### Computed band gap and effective hole mass for crystals that contain germanium

For 13 crystals that contain germanium, the band gap and effective hole mass were calculated with LDA, using VASP. The results are given in the following table. The calculations used structures that had previously been relaxed with r2SCAN. The mean atomic mass required no calculation of the crystal and was obtained from the formula alone.

| crystal | structure | mean atomic mass (u) | band gap (eV) | hole mass (mₑ) |
|---|---|---|---|---|
| TiSi2Ge4SnO16 | Pmm2 | 32.05 | 1.541 | 1.4 |
| Ca2SiGeO6 | Fm-3m | 27.69 | 2.120 | 0.9 |
| GeC3O8 | C2 | 19.72 | 4.259 | 2.0 |
| Mg2GeSnAs4 | I-4 | 67.45 | 0.518 | 0.1 |
| Y2Ge2O7 | C2/c | 39.55 | 3.894 | 2.2 |
| Mg2GeSnP4 | I-4 | 45.48 | 1.403 | 0.3 |
| Ti2SiGeO8 | Imm2 | 27.04 | 1.294 | 1.6 |
| TiSiGe2O8 | Pmmn | 29.10 | 1.525 | 1.4 |
| Ba2ZnGe2O7 | P-42_1m | 49.77 | 3.115 | 3.0 |
| Mg4SiGeO8 | P3m1 | 23.28 | 3.953 | 3.7 |
| Zn4SiGeO8 | P3m1 | 35.02 | 1.891 | 1.3 |
| Mg2GeSnAs2P2 | C2 | 56.47 | 0.951 | 0.2 |
| Zn3SiGe2C3S3 | P31c | 41.81 | 1.373 | 0.5 |

The largest effective hole mass in the table was found for Mg4SiGeO8 (3.7 mₑ), the smallest for Mg2GeSnAs4 (0.1 mₑ). The band gap and the effective hole mass tended to rise together: where the band gap was larger, the effective hole mass was usually larger as well. A comparison of Ca2SiGeO6 and Ti2SiGeO8 gave a contrary result: Ca2SiGeO6 had a larger band gap (2.120 eV, against 1.294 eV for Ti2SiGeO8), but its effective hole mass was smaller (0.9 mₑ, against 1.6 mₑ). With values of band gap of 3.894 eV and 3.953 eV, Y2Ge2O7 and Mg4SiGeO8 were almost alike in this respect, yet their effective hole mass was clearly different: 2.2 mₑ for Y2Ge2O7 and 3.7 mₑ for Mg4SiGeO8. Separating the 9 crystals that contain oxygen from the others gave a mean effective hole mass of 1.9 mₑ for the former and 0.3 mₑ for the latter.